The density and volume per atom of selected crystals that contain niobium, as calculated

What follows is a table of density and volume per atom for 10 crystals that contain niobium, computed with SevenNet at the SevenNet-l3i5 level. The mean atomic mass listed here follows from the formula and is therefore independent of the calculations.

```
crystal    structure  density (g/cm³)  mean atomic mass (u)  volume per atom (Å³)
NbW2C3            Cm           12.717                    83                  10.8
Hf2NbN3         Immm           11.857                    82                  11.5
TiTaNbRu3       Pmm2           10.957                   104                  15.8
NbGe2         I4/mmm            7.897                    79                  16.7
TaNb3P4           Cm            7.527                    73                  16.1
Nb2MnCrP2     Pmn2_1            7.292                    59                  13.5
NbCrCN        P4/mmm            6.967                    43                  10.2
GdNbO4        I4_1/a            6.570                    52                  13.2
K2TaNbO6        P4mm            5.561                    45                  13.4
K2TaNbO6          C2            4.519                    45                  16.5
```

The volume per atom ranges from 10.2 Å³ for NbCrCN up to 16.7 Å³ for NbGe2. In this table, the density and the volume per atom show no clear relation to each other. Density is the mean atomic mass divided by the volume per atom. With the mass in u and the volume in Å³, multiplying the quotient by 1.6605 gives the density in g/cm³. The 4 crystals that contain tantalum have a mean volume per atom of 15.5 Å³, compared with 12.7 Å³ for the rest. Calculations of this kind do not show whether all of these crystals can actually be made, and some of them exist only on paper.